I computed density of states near the Fermi level, volume per atom and formation energy for 8 crystals of space group Amm2 with PBE, using VASP 6.6.1. The results are in the table.

```
crystal    DOS within 0.2 eV of the Fermi level (states/eV per atom)  volume per atom (Å³)  formation energy (eV/atom)
TiWO5                                                           0.08                 13.29                      -2.442
WGeO5                                                           0.12                 12.83                      -1.701
ZrTi3N2                                                         0.51                 13.38                      -1.274
Al2B2AsN3                                                       0.13                 12.63                      -0.313
Zr2CoAg                                                         0.87                 18.60                      -0.091
Ga2CoAg                                                         0.49                 17.09                       0.031
Cu5AgSb2                                                        0.25                 16.26                       0.086
Ta2Co3Mo3                                                       1.27                 14.55                       0.152
```

The formation energy ranges from -2.442 eV/atom for TiWO5 to 0.152 eV/atom for Ta2Co3Mo3. A higher density of states near the Fermi level tends to go with a higher formation energy, though not in every case.

One exception: ZrTi3N2 has a higher density of states near the Fermi level than Cu5AgSb2, 0.51 states/eV per atom against 0.25 states/eV per atom, but its formation energy is lower, -1.274 eV/atom against 0.086 eV/atom. Mean formation energy: 0.031 eV/atom for the 3 crystals that contain cobalt, -1.129 eV/atom for the rest.